# Tin-doped crystals that contain phosphorus: change in volume per atom and distance to the site's neighbours

In this exercise we look at 13 tin-doped crystals that contain phosphorus. For each one, the change in volume per atom and distance to the site's neighbours were calculated with PBE, using VASP.

```
crystal,crystal structure,defect,change in volume (%),mean distance to neighbours (Å)
Al3GaB2P6,Cm,"Sn-doped, cell of 36 atoms",1.325,2.4821
GaP,wurtzite,"Sn-doped, +0.75% biaxial strain in the (0001) plane, cell of 36 atoms",0.110,2.5453
Al2GaP3,Cm,"Sn-doped, cell of 24 atoms",2.451,2.5700
GaAlP2,Cm,"Sn-doped, cell of 24 atoms",2.499,2.5764
AlGa4As4P,R3m,"Sn-doped, cell of 30 atoms",1.683,2.5944
Ga4SbAsP2,R3m,"Sn-doped, cell of 32 atoms",-0.335,2.5958
Ga2AsP,R3m,"Sn-doped, cell of 28 atoms",2.985,2.6069
Ga3In2P5,Imm2,"Sn-doped, cell of 30 atoms",2.593,2.6130
GaInAsP,Pmm2,"Sn-doped, −1% biaxial strain in the (001) plane, cell of 32 atoms",0.682,2.6155
Al8Sb3As2P3,P3m1,"Sn-doped, cell of 48 atoms",0.884,2.6187
Al2InP3,Cmc2_1,"Sn-doped, cell of 36 atoms",0.331,2.6318
Al3As2P,I-4m2,"Sn-doped, cell of 30 atoms",1.538,2.6552
GaIn5SbP5,P3m1,"Sn-doped, cell of 48 atoms",1.268,2.6643
```

The distance to the site's neighbours ranges from 2.4821 Å for Sn-doped Al3GaB2P6 up to 2.6643 Å for Sn-doped GaIn5SbP5. There is no obvious tendency linking change in volume per atom and distance to the site's neighbours among these crystals. The 10 crystals that contain gallium have a mean distance to the site's neighbours of 2.5864 Å. For the others, the mean is 2.6352 Å.